**Shear modulus, Debye temperature and minimum optical phonon frequency across crystals that contain gold**

I ran 20 crystals that contain gold through the unnamed plane-wave code at the r2SCAN level. The table gives their shear modulus, Debye temperature and minimum optical phonon frequency.

| crystal | structure | shear modulus (GPa) | elastic Debye temperature (K) | min. optical phonon at Γ (cm⁻¹) |
|---|---|---|---|---|
| AlGaAu | half-Heusler | 30.73 | 236.9 | 158.8 |
| ScAuSn | half-Heusler | 50.84 | 281.4 | 150.4 |
| ZnGaAu | half-Heusler | 10.72 | 133.1 | 139.4 |
| Ga2Au | antifluorite | 18.43 | 173.1 | 137.6 |
| Ag3Au | Cu3Au type | 30.23 | 202.0 | 96.0 |
| AuRu | WC type | 56.77 | 254.4 | 95.1 |
| AuPS4 | I-4 | 13.09 | 204.0 | 94.8 |
| CuAuSn2 | P-3m1 | 32.14 | 218.3 | 80.7 |
| Al2CuAu | P3m1 | 28.46 | 247.4 | 70.5 |
| InAuPd2 | P-3m1 | 24.74 | 182.8 | 65.8 |
| AgAuSn2 | P-3m1 | 20.84 | 172.4 | 62.7 |
| AuPdSnSb | P3m1 | 28.98 | 200.9 | 62.0 |
| AuSn | NiAs type | 22.87 | 167.4 | 48.9 |
| InAg2Au | P-3m1 | 14.53 | 142.1 | 46.7 |
| Ag2AuSn | P-6m2 | 8.14 | 107.0 | 39.9 |
| InAuSb2 | P-4m2 | 8.11 | 113.1 | 37.5 |
| Rb2CuAuO2 | C2/m | 7.65 | 140.2 | 36.4 |
| In2AuSb3 | Imm2 | 7.69 | 113.5 | 31.6 |
| InAuTe2 | I-42d | 16.23 | 157.7 | 15.8 |
| InAu7O4 | C2/m | 4.80 | 82.6 | 11.2 |

- AuRu has the highest shear modulus, at 56.77 GPa. InAu7O4 has the lowest, at 4.80 GPa.
- Crystals with a higher Debye temperature mostly have a higher shear modulus as well. It's a tendency, not a rule.
- Compare AuPS4 with AuSn. AuPS4 has a higher Debye temperature (204.0 K against 167.4 K). Its shear modulus, though, is lower: 13.09 GPa against 22.87 GPa.
- Rb2CuAuO2 does not follow the tendency either, compared with Ag2AuSn. Its Debye temperature is higher, at 140.2 K against 107.0 K. Its shear modulus is lower, though, at 7.65 GPa against 8.14 GPa.
- Of these crystals, 6 contain indium. Their mean shear modulus is 12.68 GPa, against 25.71 GPa for the rest.